# Results on maximum shift of a host atom and outward shift of the neighbours for point defects in crystals that contain aluminium

Calculations with GPAW 26.7.0 at the PBEsol level have now been completed for 13 point defects in crystals that contain aluminium, and the table gives their maximum shift of a host atom and outward shift of the neighbours.

| crystal | crystal structure | defect | max. shift of a host atom (Å) | mean outward shift of neighbours (Å) |
|---|---|---|---|---|
| InAlSb2 | Cm | Sb vacancy (site 2 of 6), cell of 35 atoms | 1.3 | -0.4 |
| Al2GaInSe6 | R3 | Se vacancy (site 1 of 2), cell of 29 atoms | 1.1 | -0.1 |
| AlInAsP | P3m1 | As vacancy (site 3 of 3), cell of 35 atoms | 0.5 | -0.3 |
| AlInP2 | R3m | P vacancy (next to 1 Al and 3 In), cell of 27 atoms | 0.5 | -0.2 |
| Al2AsP | P-4m2 | As vacancy, cell of 63 atoms | 0.4 | -0.3 |
| Al3Tl3SbAs2P3 | P31m | Tl vacancy (next to 3 P and 1 Sb), cell of 35 atoms | 0.3 | -0.3 |
| Al6AsP5 | P3m1 | Al vacancy (site 3 of 6), cell of 47 atoms | 0.2 | -0.2 |
| TaNbAl6 | C2/m | Al vacancy (next to 8 Al, 3 Nb and 1 Ta), cell of 23 atoms | 0.1 | -0.1 |
| VAl | WC type | V vacancy, cell of 35 atoms | 0.1 | 0.0 |
| AlGa2As3 | P3m1 | As-on-Al antisite, cell of 24 atoms | 0.1 | 0.1 |
| AlHO2 | – | O vacancy (4-fold site), sheet, cell of 31 atoms | 0.1 | 0.0 |
| AlCu2Sn | P-6m2 | Cu-on-Sn antisite, cell of 32 atoms | 0.1 | -0.1 |
| Al6CuPt2 | P-3m1 | Cu vacancy, cell of 35 atoms | 0.0 | 0.0 |

Where the outward shift of the neighbours is larger, the maximum shift of a host atom is usually smaller. Against this trend, the Se vacancy in Al2GaInSe6 has a larger outward shift of the neighbours than the Tl vacancy in Al3Tl3SbAs2P3 (-0.1 Å and -0.3 Å), but its maximum shift of a host atom of 1.1 Å is larger than the 0.3 Å of the Tl vacancy in Al3Tl3SbAs2P3.